Electron affinity, ionisation energy and band gap of films that contain nitrogen

We calculated the electron affinity, ionisation energy and band gap of 10 films that contain nitrogen with LDA, using Quantum ESPRESSO. The results are listed below. The geometries used here come from earlier relaxations with PBE.

\begin{tabular}{lrrrrr}
\hline
crystal & crystal structure & film & electron affinity (eV) & ionisation energy (eV) & band gap (eV) \\
\hline
YN(001) & rock salt & 9.8 Å & 3.330 & 3.5 & 0.19 \\
CdSiN2(11-20) & R3m & 9.5 Å & 5.055 & 5.4 & 0.35 \\
In2PN(11-20) & P3m1 & 5.8 Å & 4.959 & 5.5 & 0.49 \\
Ge3N4(0001) & P6\_3/m & 7.8 Å & 5.681 & 6.3 & 0.59 \\
Sc2GaN3(10-10) & P-3m1 & 8.2 Å & 3.836 & 4.6 & 0.76 \\
InN(110) & zinc blende & 3.6 Å & 4.711 & 5.8 & 1.10 \\
Ta3N5(001) & Cmcm & 15.5 Å & 4.024 & 5.2 & 1.13 \\
NbNO(110) & I4\_1md & 7.0 Å & 4.858 & 6.6 & 1.77 \\
Al3PN2(110) & Cmc2\_1 & 15.1 Å & 3.624 & 5.9 & 2.26 \\
BN(11-20) & wurtzite & 12.8 Å & 3.112 & 7.0 & 3.92 \\
\hline
\end{tabular}

The band gap and the ionisation energy tend to rise together: a larger band gap usually comes with a higher ionisation energy. Ta3N5(001) and Ge3N4(0001) run counter to this tendency. The band gap of Ta3N5(001) (1.13 eV) exceeds that of Ge3N4(0001) (0.59 eV), whereas the ionisation energy of Ta3N5(001) (5.2 eV) is lower than that of Ge3N4(0001) (6.3 eV). The band gap ranges from 0.19 eV for YN(001) to 3.92 eV for BN(11-20).